### Tantalum-doped crystals: distance to the site's neighbours and density of states near the Fermi level

Each row of the table is one of 12 tantalum-doped crystals, and the columns give its distance to the site's neighbours and density of states near the Fermi level. The numbers were calculated in VASP with PBEsol.

```
crystal    crystal structure                      defect  mean distance to neighbours (Å)  DOS within 0.4 eV of the Fermi level (states/eV per atom)
NbSi2                 P6_422  Ta-doped, cell of 27 atoms                            2.695                                                      0.323
ScN                rock salt  Ta-doped, cell of 32 atoms                            2.152                                                      0.115
Nb2MoN3                P-6m2  Ta-doped, cell of 24 atoms                            2.200                                                      0.313
Zr3Hf2Al                 R32  Ta-doped, cell of 24 atoms                            3.077                                                      0.904
ReMoO6                  P4mm  Ta-doped, cell of 32 atoms                            1.963                                                      0.153
Re3MoO12                Pmmm  Ta-doped, cell of 32 atoms                            1.952                                                      0.168
Hf2CO                   R-3m  Ta-doped, cell of 28 atoms                            2.272                                                      0.281
Zr3CN2                 P-3m1  Ta-doped, cell of 24 atoms                            2.216                                                      0.299
IrO2                P4_2/mnm  Ta-doped, cell of 24 atoms                            1.980                                                      0.405
TiNbAl5Cu             P4/mmm  Ta-doped, cell of 32 atoms                            2.829                                                      0.698
Ba2TiNbO6             P4/mmm  Ta-doped, cell of 40 atoms                            2.010                                                      0.219
NbCo3             Cu3Au type  Ta-doped, cell of 32 atoms                            2.536                                                      1.053
```

The largest distance to the site's neighbours here is that of Ta-doped Zr3Hf2Al, 3.077 Å, and the smallest is that of Ta-doped Re3MoO12, 1.952 Å. As a rule, the density of states near the Fermi level is higher where the distance to the site's neighbours is larger. This is a tendency, not a strict law. Ta-doped Hf2CO and Ta-doped IrO2 are an example where the tendency fails: the distance to the site's neighbours of Ta-doped Hf2CO is larger (2.272 Å against 1.980 Å), and still its density of states near the Fermi level, 0.281 states/eV per atom, is lower than the 0.405 states/eV per atom found for Ta-doped IrO2. Compare Ta-doped ScN with Ta-doped Re3MoO12 as well: Ta-doped ScN has the larger distance to the site's neighbours of the two, 2.152 Å against 1.952 Å, and still its density of states near the Fermi level, 0.115 states/eV per atom, is lower than the 0.168 states/eV per atom found for Ta-doped Re3MoO12. If you separate the 5 crystals that contain oxygen from the others, their mean distance to the site's neighbours is 2.035 Å, against 2.529 Å for the remainder.